Table of mean nearest-neighbour distance and density: crystals that contain nickel

The table lists the mean nearest-neighbour distance and density of 15 crystals that contain nickel, calculated with PBE in the unnamed plane-wave code. The mean atomic mass column is derived from each formula rather than computed.

| crystal | structure | mean nearest-neighbour distance (Å) | mean atomic mass (u) | density (g/cm³) |
|---|---|---|---|---|
| CoNiRuGe6 | P3m1 | 2.47 | 72.7 | 7.48 |
| Fe3Ni5B4 | Pm | 2.11 | 42.0 | 7.82 |
| Mn3NiSb3As5 | Pm | 2.45 | 80.3 | 7.47 |
| La2Ga5In5Ni | I-4m2 | 2.77 | 96.9 | 6.75 |
| VNiAg | Imm2 | 2.58 | 72.5 | 8.71 |
| Fe3Co4Ni2Si3 | P-3m1 | 2.42 | 50.4 | 7.51 |
| TiNi2MoSi4 | P2/m | 2.41 | 46.7 | 5.79 |
| Ni3S2 | R32 | 2.25 | 48.0 | 5.91 |
| LaZnNi2Si | I4mm | 2.49 | 70.0 | 6.78 |
| Ni3Sn2S2 | R-3m | 2.35 | 68.2 | 6.72 |
| NiPdGe2 | Pmn2_1 | 2.44 | 77.6 | 8.45 |
| CoNiPt | P3m1 | 2.52 | 104.2 | 13.47 |
| Cr3NiC4 | Pmmm | 2.03 | 32.8 | 6.37 |
| Fe2Co2Ni2PdPt | R3m | 2.52 | 81.1 | 10.68 |
| VAlNi2O6 | R3 | 1.86 | 29.1 | 5.11 |

The largest mean nearest-neighbour distance in the table belongs to La2Ga5In5Ni, at 2.77 Å, and the smallest to VAlNi2O6, at 1.86 Å. The mean atomic mass and the mean nearest-neighbour distance mostly rise together across the table. Mn3NiSb3As5 and VNiAg run against this tendency: Mn3NiSb3As5 has the higher mean atomic mass (80.3 u against 72.5 u), yet its mean nearest-neighbour distance is smaller, 2.45 Å against 2.58 Å. PBE usually gives volumes slightly larger than measured, and so densities slightly too low.